### Results for crystals of space group P4/nmm that contain platinum, lattice parameter a and density

Below are lattice parameter a and density for 6 crystals of space group P4/nmm that contain platinum. Every value comes from HSE06 calculations done in the unnamed code.

| crystal | a (Å) | density (g/cm³) |
|---|---|---|
| ZrPtGe2 | 3.8833 | 10.4 |
| NiPtGe | 3.6183 | 13.4 |
| AgPt | 2.7955 | 15.5 |
| PtRh | 2.7150 | 17.3 |
| PtRu | 2.6940 | 17.4 |
| CoNiPt4 | 2.7275 | 17.4 |

ZrPtGe2 has the largest lattice parameter a of the set, 3.8833 Å, while the smallest lattice parameter a is that of PtRu, 2.6940 Å. Sorting by lattice parameter a roughly reverses the order by density, with a larger lattice parameter a usually meaning a lower density. Not every pair follows the tendency. The lattice parameter a of CoNiPt4 is larger than that of PtRh (2.7275 Å versus 2.7150 Å), while its density of 17.4 g/cm³ is higher than the 17.3 g/cm³ of PtRh.